### Crystals of two elements: calculated Fermi velocity, elastic constant C13 and linear thermal expansion coefficient at 300 K

I ran r2SCAN calculations in VASP 6.6.1 for 6 crystals of two elements, and the table gives the resulting Fermi velocity, elastic constant C13 and linear thermal expansion coefficient at 300 K.

| crystal | mean Fermi velocity (×10⁵ m/s) | C13 (GPa) | linear thermal expansion at 300 K (×10⁻⁶/K) |
|---|---|---|---|
| VSe (WC type) | 3.030 | 83.14 | 10.1 |
| V2In (I4/mmm) | 3.799 | 91.92 | 8.6 |
| TaPd (P4/mmm) | 5.317 | 156.50 | 8.4 |
| TaPt (P4/mmm) | 6.606 | 183.98 | 7.3 |
| MoP (WC type) | 6.422 | 152.63 | 5.4 |
| V2Al (I4/mmm) | 2.988 | 103.38 | 6.6 |

Crystals with a higher elastic constant C13 mostly had a higher Fermi velocity as well. One exception was TaPd: its elastic constant C13 was higher than that of MoP (156.50 GPa against 152.63 GPa), yet its Fermi velocity was lower (5.317 ×10⁵ m/s against 6.422 ×10⁵ m/s). Averaged over the 3 crystals that contain vanadium, the elastic constant C13 was 92.81 GPa. For the others the mean was 164.37 GPa. The lowest elastic constant C13 belonged to VSe (83.14 GPa) and the highest elastic constant C13 to TaPt (183.98 GPa).